The 10 films that contain gallium in the table below are compared by their density of states near the Fermi level, surface energy and work function, which were computed with VASP at the PBEsol level.

```
crystal         crystal structure    film  DOS within 0.2 eV of the Fermi level (states/eV per atom)  surface energy (J/m²)  work function (eV)
TaGa3(100)                 I4/mmm   9.5 Å                                                        0.4                   1.67               4.510
AlGa(010)                      Cm   5.9 Å                                                        0.5                   0.85               4.429
Ga4Pt(110)                   Ccce  10.1 Å                                                        0.3                   0.80               4.167
Nb2GaRh(110)                 Pmmm   6.9 Å                                                        0.8                   2.02               4.760
Mn2GaB(010)                Pmn2_1  12.9 Å                                                        0.6                   1.75               4.499
BaGa4Sn(11-20)               P3m1   4.8 Å                                                        0.3                   0.54               3.653
Li2GaIr(110)                F-43m  10.5 Å                                                        0.3                   1.22               3.896
GaInSe2(110)               P4/mmm   5.7 Å                                                        0.3                   0.21               4.449
GaSb(100)                   I-4m2  16.4 Å                                                        0.4                   0.48               4.210
AlGaIrRu(110)                P4mm   8.5 Å                                                        0.7                   2.23               4.946
```

Crystals with a higher density of states near the Fermi level tend to have a larger work function as well, although this is a general tendency and not a strict rule. When GaSb(100) and GaInSe2(110) are compared, the tendency is reversed: GaSb(100) has the higher density of states near the Fermi level, 0.4 states/eV per atom against 0.3 states/eV per atom, yet its work function is smaller, 4.210 eV against 4.449 eV. The two ends of the range of work function are AlGaIrRu(110), with the largest work function of 4.946 eV, and BaGa4Sn(11-20), with the smallest work function of 3.653 eV.